### Crystals with the spinel structure: Poisson's ratio and mean nearest-neighbour distance

Each row is one of 9 crystals with the spinel structure. The columns give the Poisson's ratio and mean nearest-neighbour distance. These are calculated values (PBEsol, VASP).

| crystal | Poisson's ratio | mean nearest-neighbour distance (Å) |
|---|---|---|
| In2CdS4 | 0.36 | 2.5525 |
| Al2CuSe4 | 0.35 | 2.4161 |
| In2NiS4 | 0.33 | 2.3260 |
| ZnIn2O4 | 0.32 | 2.0684 |
| MnGa2O4 | 0.34 | 2.0068 |
| MgTi2O4 | 0.36 | 1.9734 |
| Hf2SiN4 | 0.25 | 1.9224 |
| ZnAl2O4 | 0.28 | 1.9221 |
| Ge2SiN4 | 0.20 | 1.8532 |

The mean nearest-neighbour distance is largest for In2CdS4 (2.5525 Å) and smallest for Ge2SiN4 (1.8532 Å). As a rule, a higher Poisson's ratio comes with a larger mean nearest-neighbour distance. There may be exceptions. Compare MgTi2O4 (Poisson's ratio 0.36, mean nearest-neighbour distance 1.9734 Å) with In2NiS4 (Poisson's ratio 0.33, mean nearest-neighbour distance 2.3260 Å). MgTi2O4 has the higher Poisson's ratio, yet the smaller mean nearest-neighbour distance.